The table below lists the change in volume per atom, substitution energy and distance to the site's neighbours of 15 selenium-doped crystals, all calculated with PBEsol in GPAW.

```
crystal     crystal structure                                                                defect  change in volume (%)  substitution energy (eV)  mean distance to neighbours (Å)
KI                       Immm  Se-doped, −2.25% biaxial strain in the (110) plane, cell of 32 atoms                  -0.1                     2.704                             3.40
Ba2BrClF2                P4mm                                            Se-doped, cell of 24 atoms                   1.3                     3.368                             3.34
LiCl                     Immm   Se-doped, +1.5% biaxial strain in the (110) plane, cell of 54 atoms                  -0.1                     3.531                             2.63
Ga3Sb2As                I-4m2                                            Se-doped, cell of 30 atoms                   1.2                     0.052                             2.62
Al2SbAs                 P-4m2                                            Se-doped, cell of 32 atoms                   0.2                     0.349                             2.59
NbP                      Imm2  Se-doped, +0.75% biaxial strain in the (100) plane, cell of 36 atoms                   0.2                     0.442                             2.57
CdGeAsP                   R3m                                            Se-doped, cell of 28 atoms                   0.5                    -0.920                             2.57
Al4SbAs3                P-43m                                            Se-doped, cell of 32 atoms                  -1.7                    -0.521                             2.56
Al4SbAs2P                Pmm2                                            Se-doped, cell of 32 atoms                   0.5                     0.574                             2.56
Cs2LiInCl4               P4mm                                            Se-doped, cell of 32 atoms                   0.4                     3.456                             2.55
Al2AsP                    R3m                                            Se-doped, cell of 52 atoms                  -0.3                     0.033                             2.52
KTiPBr2                 P-6m2                                            Se-doped, cell of 35 atoms                   0.7                    -1.393                             2.52
GaCuTe2                 I-42d                                            Se-doped, cell of 32 atoms                  -1.2                    -0.307                             2.46
SiC                    P6_3mc                                            Se-doped, cell of 48 atoms                   1.3                     5.608                             2.04
C                     diamond                                            Se-doped, cell of 54 atoms                   4.3                    13.745                             1.84
```

There is no evident pattern connecting the change in volume per atom with the distance to the site's neighbours among these crystals. These defects carry no charge, and their energies are calculated for atoms exchanged with the pure elements.